# Density of states near the Fermi level and lattice parameter b of crystals of space group Pm that contain germanium

For 6 crystals of space group Pm that contain germanium I calculated density of states near the Fermi level and lattice parameter b with r2SCAN+rVV10. The runs were done in the unnamed code, and the results are in the table.

```
crystal     DOS within 0.2 eV of the Fermi level (states/eV per atom)   b (Å)
SiGe4Sn2Pb                                                       0.06  4.2338
Pd3PtSi3Ge                                                       0.26  3.5210
Ni3PtGe4                                                         0.30  3.5065
PtIr3Si3Ge                                                       0.22  3.4440
Ni3PtSi3Ge                                                       0.30  3.4405
PtRu3Si3Ge                                                       0.43  3.0594
```

As lattice parameter b goes up, density of states near the Fermi level mostly goes down: entries with a larger lattice parameter b usually show a lower density of states near the Fermi level. Pd3PtSi3Ge goes against this: its lattice parameter b is larger than that of PtIr3Si3Ge (3.5210 Å against 3.4440 Å), yet its density of states near the Fermi level is higher (0.26 states/eV per atom against 0.22 states/eV per atom). The highest density of states near the Fermi level in the table belongs to PtRu3Si3Ge (0.43 states/eV per atom), the lowest to SiGe4Sn2Pb (0.06 states/eV per atom).